For 9 crystals of three elements, the volume per atom, Young's modulus and electron–phonon coupling constant were calculated with PBEsol using the unnamed plane-wave code, and the results are given below.

| crystal | structure | volume per atom (Å³) | Young's modulus (GPa) | electron–phonon coupling λ |
|---|---|---|---|---|
| PtWGe2 | Heusler | 14.901 | 206.5 | 0.3 |
| ZrCu2Si2 | I4/mmm | 14.036 | 195.8 | 0.2 |
| TiAlNi2 | Heusler | 12.372 | 188.9 | 0.6 |
| Zr2AlSb3 | P-4m2 | 22.027 | 169.8 | 0.3 |
| VWN | R3m | 11.100 | 270.9 | 0.5 |
| TiNb2C3 | P-3m1 | 10.658 | 518.4 | 0.6 |
| TaNb5N6 | P-6m2 | 10.437 | 539.1 | 0.2 |
| TiAl5Rh | P4/mmm | 15.868 | 173.8 | 0.4 |
| Ru2SiGe | Heusler | 12.901 | 265.9 | 0.2 |

A tendency is seen for the Young's modulus to be lower where the volume per atom is larger. An exception to this tendency is PtWGe2: its volume per atom is larger than that of TiAlNi2 (14.901 Å³ against 12.372 Å³), yet its Young's modulus is higher (206.5 GPa against 188.9 GPa). When the table is divided into the 3 crystals that contain aluminium and the rest, mean values of the volume per atom of 16.756 Å³ and 12.339 Å³ are found.